The 10 crystals of space group Cmmm in the table below were treated with HSE06@PBE in GPAW 26.7.0, and their calculated band gaps are listed. Structural relaxation had been performed separately, using PBEsol, before the properties were calculated. Unlike the other columns, the mean atomic mass is obtained from the formula rather than from the calculations.

```
crystal     band gap (eV)  mean atomic mass (u)
AgAsF4                3.0                    43
AgSbF4                2.8                    51
Mg3ZnS2O2             3.7                    29
AgPF4                 2.4                    36
Cs2PtI2Cl2            2.6                   112
AgBiF4                3.4                    65
Mg3ZnF8               8.1                    24
GeSn3O8               2.7                    46
Ba3Zr2HfO9            5.2                    61
BaSrZr2O6             5.1                    50
```

At 8.1 eV, the band gap of Mg3ZnF8 is the largest in the set. The smallest value, 2.4 eV, belongs to AgPF4. We find no evident correlation between the mean atomic mass and the band gap across these crystals. AgSbF4 and BaSrZr2O6 are almost indistinguishable in mean atomic mass (51 u against 50 u), yet their band gap differs substantially, being 2.8 eV for AgSbF4 and 5.1 eV for BaSrZr2O6.